### Formation energy and density in a set of crystals that contain nitrogen

This section reports calculated formation energy and density for 8 crystals that contain nitrogen. All values come from BEEF-vdW calculations carried out in VASP.

```json
[
  {"crystal": "Mo3N (P6_322)", "formation energy (eV/atom)": -0.146, "density (g/cm³)": 9.4},
  {"crystal": "Zr3HfCN3 (Pm-3m)", "formation energy (eV/atom)": -1.525, "density (g/cm³)": 8.6},
  {"crystal": "La2TaN3O (Immm)", "formation energy (eV/atom)": -1.787, "density (g/cm³)": 8.1},
  {"crystal": "Y2TaN3O (Immm)", "formation energy (eV/atom)": -1.709, "density (g/cm³)": 7.2},
  {"crystal": "Sc2TaN3O (Immm)", "formation energy (eV/atom)": -1.473, "density (g/cm³)": 6.0},
  {"crystal": "V3CN2 (Immm)", "formation energy (eV/atom)": -0.778, "density (g/cm³)": 6.0},
  {"crystal": "ZnGa3N4 (P-43m)", "formation energy (eV/atom)": -0.150, "density (g/cm³)": 5.7},
  {"crystal": "Ti3CrN4 (Pm-3m)", "formation energy (eV/atom)": -1.352, "density (g/cm³)": 5.5}
]
```

The highest density in the table belongs to Mo3N (9.4 g/cm³). The lowest density belongs to Ti3CrN4 (5.5 g/cm³). The formation energy and the density do not appear to be related in any consistent way here. Along the series Sc2TaN3O 6.0 g/cm³, Y2TaN3O 7.2 g/cm³, La2TaN3O 8.1 g/cm³, in which a single element is replaced by the one below it in the same group, the density rises at every step.